I run r2SCAN calculations in the unnamed code for 14 crystals that contain bismuth, and the table shows the resulting formation energy and mean nearest-neighbour distance. Unlike the other columns, the mean atomic mass follows directly from the formula.

\begin{tabular}{lrrr}
\hline
crystal & formation energy (eV/atom) & mean atomic mass (u) & mean nearest-neighbour distance (Å) \\
\hline
Gd4BiSbC4 (P4/mmm) & 0.2141 & 100.8 & 2.6062 \\
InBiSbAs (R3m) & 0.0859 & 130.1 & 2.9706 \\
K3In3Bi2 (P-6m2) & -0.1527 & 110.0 & 3.3090 \\
PtBi2 (CdI2 type) & -0.2201 & 204.3 & 2.7689 \\
Cu4BiSb3S8 (Pm) & -0.3462 & 67.8 & 2.3378 \\
Rb3Bi (Fm-3m) & -0.4679 & 116.3 & 3.8972 \\
Sr4Bi2PN (Amm2) & -0.8317 & 101.7 & 2.8776 \\
SrTiBi2O6 (P4/mmm) & -1.3043 & 64.9 & 2.3108 \\
Lu2BiN (P4/nmm) & -1.4442 & 143.2 & 2.4407 \\
AlRuBi2O6 (P4/mmm) & -1.4697 & 64.2 & 2.0513 \\
TaBiP4O10 (Pc) & -1.7985 & 42.1 & 1.6685 \\
Li2NbBiO6 (P4/m) & -1.8867 & 41.2 & 2.0705 \\
BiVO4 (I4\_1/a) & -2.1161 & 54.0 & 1.8413 \\
Ca2TaBiO6 (Pmm2) & -2.5707 & 56.6 & 2.0480 \\
\hline
\end{tabular}

As a rule, though not a strict one, a crystal with a larger mean nearest-neighbour distance also has a higher mean atomic mass. Compare K3In3Bi2 with PtBi2. The mean nearest-neighbour distance is 3.3090 Å for K3In3Bi2 and 2.7689 Å for PtBi2. The mean atomic mass is 110.0 u and 204.3 u. So K3In3Bi2 has the larger mean nearest-neighbour distance and yet the lower mean atomic mass. I find the same kind of exception when I compare Sr4Bi2PN with Lu2BiN. With 2.8776 Å against 2.4407 Å, Sr4Bi2PN has the larger mean nearest-neighbour distance, and still its mean atomic mass is lower: 101.7 u, where Lu2BiN gives 143.2 u.